Each row holds one of 7 crystals of space group P2/m. The columns give density and volume per atom. The values come from calculations with PBE+D3(BJ) in VASP 6.6.1. Not every crystal listed here is known to be makeable. Some exist only as calculated structures.

| crystal | density (g/cm³) | volume per atom (Å³) |
|---|---|---|
| Bi8Te5Se | 8.536 | 33.2 |
| Bi4Sb4Te5Se7 | 7.117 | 29.3 |
| VInSe4 | 6.046 | 22.0 |
| Hf3SnS8 | 5.748 | 21.9 |
| NbAlAs2Br2 | 5.402 | 22.0 |
| ZrHf2TiS8 | 5.020 | 20.7 |
| TiSeS | 4.570 | 19.2 |

Of the crystals in the table, Bi8Te5Se has the largest volume per atom, at 33.2 Å³. The smallest volume per atom belongs to TiSeS, at 19.2 Å³. The table shows a tendency. As the volume per atom grows, the density mostly grows as well. Compare NbAlAs2Br2 with Hf3SnS8. The volume per atom of NbAlAs2Br2 is larger: 22.0 Å³ against 21.9 Å³. The density of NbAlAs2Br2 is lower: 5.402 g/cm³ against 5.748 g/cm³. Density is the mean atomic mass divided by the volume per atom. With the mass in u and the volume in Å³, the quotient is multiplied by 1.6605 to give g/cm³. Split the table by whether the crystals contain sulfur. The 3 that do have a mean volume per atom of 20.6 Å³. The others have a mean of 26.6 Å³.